Calculations with HSE06@PBE in GPAW 26.7.0 were carried out for 16 point defects in crystals that contain sodium. The table lists the resulting gap between filled and empty levels and maximum atomic spin moment. Structural relaxation had been done separately, with PBE.

```
crystal    crystal structure                                                                 defect  gap between filled and empty levels (eV)  max. spin moment of an atom (μB)
Na6Sn2S7                C2/c                                             Nb-doped, cell of 30 atoms                                     0.636                             0.436
Cs2Na2TeS               P4mm                                             As-doped, cell of 24 atoms                                     1.009                             0.258
NaF                rock salt                                             Hg-doped, cell of 32 atoms                                     1.128                             0.353
NaLuO2              I4_1/amd                                             Pb-doped, cell of 32 atoms                                     1.177                             0.170
Na2ZnSe2                Ibam                                                                  25% N                                     1.233                             0.263
Na2HCl                  C2/m  Se-doped, +0.5% biaxial strain in the (10-10) plane, cell of 36 atoms                                     1.288                             0.333
NaLi2PS4                 I-4                                             As-doped, cell of 32 atoms                                     1.295                             0.278
NaSbO3                 Fd-3m                                           Sb vacancy, cell of 39 atoms                                     1.335                             0.435
NaHO                  P2_1/m                                       O interstitial, cell of 25 atoms                                     1.386                             0.649
KNaSb2O6                  R3                             Sb vacancy (site 1 of 2), cell of 29 atoms                                     1.699                             0.532
NaGe2N3               Cmc2_1                                             Si-doped, cell of 36 atoms                                     1.718                             0.228
NaSb3F10                P6_3                              F vacancy (site 2 of 4), cell of 27 atoms                                     2.076                             0.327
NaMgBO3                 C2/c                                             Si-doped, cell of 36 atoms                                     2.285                             0.238
KNaBr2F8                I422                                           Br vacancy, cell of 23 atoms                                     2.546                             0.364
Na2SO4                  Fddd                                            S vacancy, cell of 27 atoms                                     3.112                             0.911
K2NaCl3                P-3m1                                       H interstitial, cell of 25 atoms                                     3.606                             0.236
```

Across these crystals, the maximum atomic spin moment gave no useful indication of the gap between filled and empty levels. A pair with almost equal maximum atomic spin moment but distinct gap between filled and empty levels was Si-doped NaMgBO3 and the H interstitial in K2NaCl3: 0.238 μB and 0.236 μB, against 2.285 eV and 3.606 eV.